Calculated refractive index and effective hole mass of crystals that contain aluminium

For 7 crystals that contain aluminium we ran EV93 calculations in VASP 6.6.1. The table shows the resulting refractive index and effective hole mass. Structure relaxation was done beforehand, using r2SCAN.

| crystal | structure | long-wavelength refractive index | hole mass (mₑ) |
|---|---|---|---|
| Mg2Al3GaO8 | Cm | 1.772 | 2.4 |
| Mg2AlGa3O8 | Cm | 1.857 | 2.3 |
| LiAlS2 | I-42d | 1.991 | 0.9 |
| Mg2AlCuTe4 | I-42m | 2.584 | 0.6 |
| Al2GeSe | I-42d | 3.095 | 0.6 |
| MgZnAlCuTe4 | I-4 | 2.734 | 0.4 |
| Zn2AlCuTe4 | I-42m | 2.898 | 0.3 |

On the whole, a larger effective hole mass goes with a lower refractive index in this table. Expect some exceptions. The tendency does not hold for Al2GeSe and MgZnAlCuTe4. The effective hole mass of Al2GeSe is 0.6 mₑ and that of MgZnAlCuTe4 is 0.4 mₑ, but the refractive index of Al2GeSe (3.095) is higher than that of MgZnAlCuTe4 (2.734). The mean refractive index is 2.739 for the 3 crystals that contain copper and 2.179 for all others.